Point defects in crystals that contain bismuth: maximum gap near the Fermi level and maximum atomic spin moment

PBE+D3(BJ) calculations in VASP give the maximum gap near the Fermi level and maximum atomic spin moment of the 6 point defects in crystals that contain bismuth listed here.

| crystal | crystal structure | defect | max. gap near the Fermi level (eV) | max. spin moment of an atom (μB) |
|---|---|---|---|---|
| Bi3SbTe4Se2 | R3m | Mn-doped, cell of 30 atoms | 0.366 | 3.80 |
| BiF5 | I4/m | Mo-doped, cell of 24 atoms | 1.159 | 0.15 |
| Bi2SeO5 | Aem2 | Zn-doped, cell of 32 atoms | 2.772 | 0.14 |
| BiSbN2F2 | C2/c | Sb vacancy, cell of 23 atoms | 1.000 | 0.63 |
| BiSBr | Pnma | S-on-Br antisite, cell of 24 atoms | 1.377 | 0.41 |
| Bi2Se3 | Pnma | 6.25% Cr | 0.591 | 2.94 |

In most cases, the crystals with the larger maximum gap near the Fermi level have the smaller maximum atomic spin moment. One exception is the S-on-Br antisite in BiSBr. Its maximum gap near the Fermi level is larger than that of Mo-doped BiF5, 1.377 eV against 1.159 eV, but its maximum atomic spin moment is larger, 0.41 μB against 0.15 μB. Of all entries, Zn-doped Bi2SeO5 has the largest maximum gap near the Fermi level (2.772 eV) and Mn-doped Bi3SbTe4Se2 the smallest (0.366 eV).